### Crystals of space group P4/mmm compared by basal-plane product of resistivity and mean free path and basal-plane Drude plasma energy

Calculations with r2SCAN in the unnamed code give the basal-plane product of resistivity and mean free path and basal-plane Drude plasma energy of 9 crystals of space group P4/mmm, collected in the table below. Of all the numbers in the table, only the mean atomic mass is fixed by the formula instead of calculated.

```
crystal	mean atomic mass (u)	basal-plane product of resistivity and mean free path (×10⁻¹⁶ Ω m²)	basal-plane Drude plasma energy (eV)
TaAu3	193.0	7.7	7.11
InAg2Sn	112.3	9.0	8.72
CoNiSn2	88.8	10.1	4.99
TaWSi4	79.5	17.4	4.54
Ti2CuRu	65.1	9.9	4.10
NbWSi4	64.8	17.3	4.39
V3Mo	62.2	4.6	7.12
VWSi4	57.9	16.2	4.01
Zr2CN	52.1	11.9	6.04
```

Looking at basal-plane Drude plasma energy alone, InAg2Sn leads with 8.72 eV, and VWSi4 trails with 4.01 eV. As a rule, the basal-plane product of resistivity and mean free path falls as the basal-plane Drude plasma energy rises in this table. Not every pair fits. With a basal-plane Drude plasma energy of 4.54 eV, TaWSi4 is ahead of Ti2CuRu at 4.10 eV, but its basal-plane product of resistivity and mean free path of 17.4 ×10⁻¹⁶ Ω m² is larger than the 9.9 ×10⁻¹⁶ Ω m² of Ti2CuRu. Split the table in two. The 3 crystals that contain silicon average 4.31 eV in basal-plane Drude plasma energy, the remainder 6.35 eV.